Calculations with SCAN in VASP gave the net spin moment per atom and density of states near the Fermi level of 9 crystals of four elements, which are collected in the table. Before these calculations, the structures were relaxed with PBE, which is not the method used here. The mean atomic mass requires no calculation of the kind described here. It is fixed by the formula.

| crystal | structure | mean atomic mass (u) | net moment per atom (μB) | DOS within 0.2 eV of the Fermi level (states/eV per atom) |
|---|---|---|---|---|
| Ca2TiCrO6 | P4/mmm | 28 | 0.2 | 0.3 |
| K2FeCuF6 | P4/mmm | 31 | 0.5 | 0.3 |
| CaNiSO | Pmmm | 37 | 0.3 | 0.2 |
| V3GeS4O | P-6m2 | 41 | 1.0 | 0.3 |
| Sr2ZrRuO6 | I4/m | 46 | 0.0 | 0.7 |
| Ba2FeNiO6 | P4/mmm | 49 | 0.5 | 0.6 |
| ZrHfCr2N4 | Cmmm | 54 | 0.7 | 0.3 |
| FeAgSeO | R3m | 65 | 1.1 | 0.7 |
| FeCoNiPt | Pmmm | 92 | 1.5 | 0.4 |

The net spin moment per atom ranges from 0.0 μB for Sr2ZrRuO6 to 1.5 μB for FeCoNiPt. In general, the net spin moment per atom is larger where the mean atomic mass is higher. Sr2ZrRuO6 and K2FeCuF6 do not follow the tendency. The mean atomic mass is 46 u for Sr2ZrRuO6 and 31 u for K2FeCuF6, so higher for Sr2ZrRuO6, while the net spin moment per atom of Sr2ZrRuO6 (0.0 μB) is smaller than that of K2FeCuF6 (0.5 μB). Averaged over the 4 crystals that contain iron, the net spin moment per atom is 0.9 μB, against 0.4 μB for the remaining crystals.